# Crystals of space group P3m1 and their effective hole mass, effective electron mass and minimum direct gap

The following table contains calculated effective hole mass, effective electron mass and minimum direct gap for 12 crystals of space group P3m1. All calculations used r2SCAN and were run in VASP 6.6.1. All calculations used structures that had been relaxed beforehand with PBEsol.

```
crystal      hole mass (mₑ)  electron mass (mₑ)  minimum direct gap (eV)
Cd2HgTe2Se             0.10               0.042                     0.32
AlInSbP                0.22               0.106                     0.45
Al3Sb2As               0.22               0.138                     0.83
Zn2Cd4Se3S3            0.39               0.139                     1.24
Zn3Cd3SeS5             0.42               0.163                     1.77
Al5GaN6                0.76               0.308                     4.00
AlInBN3                0.63               0.313                     1.29
Al6As5P                0.30               0.324                     2.53
Y2AsN                  1.37               0.338                     1.72
CdSnTeS                0.38               0.411                     1.26
Si3SnO8                2.16               0.785                     3.81
LaSc3O6                1.58               1.227                     4.03
```

The effective hole mass and the minimum direct gap are positively correlated in this set, in that a larger effective hole mass usually goes together with a larger minimum direct gap. AlInBN3 and Al6As5P provide a counterexample. The effective hole mass of AlInBN3 is larger (0.63 mₑ against 0.30 mₑ), but the minimum direct gap of AlInBN3 is smaller (1.29 eV against 2.53 eV). Of the crystals listed, 4 contain cadmium. Their minimum direct gap averages 1.15 eV, whereas the remaining crystals average 2.33 eV.